**Calculated gap between filled and empty levels and change in volume per atom for a set of carbon-doped crystals that contain tin**

We report the gap between filled and empty levels and change in volume per atom of 12 carbon-doped crystals that contain tin. All values were obtained from r2SCAN calculations performed with the unnamed code.

| crystal | crystal structure | defect | gap between filled and empty levels (eV) | change in volume (%) |
|---|---|---|---|---|
| SiGe2Sn | P-4m2 | C-doped, cell of 32 atoms | 0.073 | -3.80 |
| Cu2ZnSnSe4 | I-42m | C-doped, cell of 32 atoms | 0.000 | -3.37 |
| SiGe6Sn5 | P31m | C-doped, cell of 36 atoms | 0.000 | -3.24 |
| SnS | Pnma | C-doped, cell of 32 atoms | 0.000 | -3.02 |
| Cu2ZnSnS4 | I-4 | C-doped, cell of 32 atoms | 0.000 | -2.57 |
| Si2Ge3Sn | I-4m2 | C-doped, +1% biaxial strain in the (001) plane, cell of 30 atoms | 0.312 | -2.53 |
| GeSn | wurtzite | C-doped, cell of 48 atoms | 0.000 | -2.42 |
| Si5Ge4Sn | Imm2 | C-doped, cell of 50 atoms | 0.278 | -2.33 |
| SnS2 | Fd-3m | C-doped, cell of 24 atoms | 0.575 | -0.45 |
| Ca2SnO4 | Pbam | C-doped, cell of 56 atoms | 1.662 | 1.07 |
| Si2Ge3SnN8 | Pm | C-doped, cell of 28 atoms | 1.086 | 1.30 |
| Sn3N4 | P6_3/m | C-doped, cell of 28 atoms | 0.648 | 1.33 |

Crystals with a larger change in volume per atom tend to have a larger gap between filled and empty levels. A counterexample is given by C-doped SnS and C-doped SiGe2Sn. With a change in volume per atom of -3.02 %, C-doped SnS exceeds C-doped SiGe2Sn (-3.80 %) in this respect, but its gap between filled and empty levels, 0.000 eV, is smaller than the 0.073 eV found for C-doped SiGe2Sn. Similarly, C-doped Sn3N4 and C-doped Ca2SnO4 depart from the trend: although the change in volume per atom of C-doped Sn3N4 is larger (1.33 % compared with 1.07 %), its gap between filled and empty levels is smaller (0.648 eV versus 1.662 eV).